We calculated the density of states near the Fermi level, mean nearest-neighbour distance and density of 6 crystals of three elements using PBE+D3(BJ) as implemented in CP2K 2026.2, and the results are collected in the following table. The mean atomic mass is not a calculated result but follows directly from the chemical formula.

| crystal | structure | DOS within 0.2 eV of the Fermi level (states/eV per atom) | mean atomic mass (u) | mean nearest-neighbour distance (Å) | density (g/cm³) |
|---|---|---|---|---|---|
| Ca2LiTl | Heusler | 0.510 | 72.87 | 3.292 | 4.408 |
| CaCdGe | P-62m | 0.109 | 75.04 | 2.876 | 5.496 |
| CuAg5Sb2 | Pm | 0.244 | 105.80 | 2.870 | 9.588 |
| In2CuAg5 | Pm | 0.318 | 104.07 | 2.851 | 9.969 |
| CaZn2Sb2 | P-3m1 | 0.043 | 82.87 | 2.790 | 5.510 |
| TlAuO2 | R-3m | 0.339 | 108.34 | 2.408 | 12.190 |

The highest density of states near the Fermi level in the table is found for Ca2LiTl, at 0.510 states/eV per atom, and the lowest for CaZn2Sb2, at 0.043 states/eV per atom. Within this table, the density of states near the Fermi level and the mean nearest-neighbour distance show no clear relation to each other.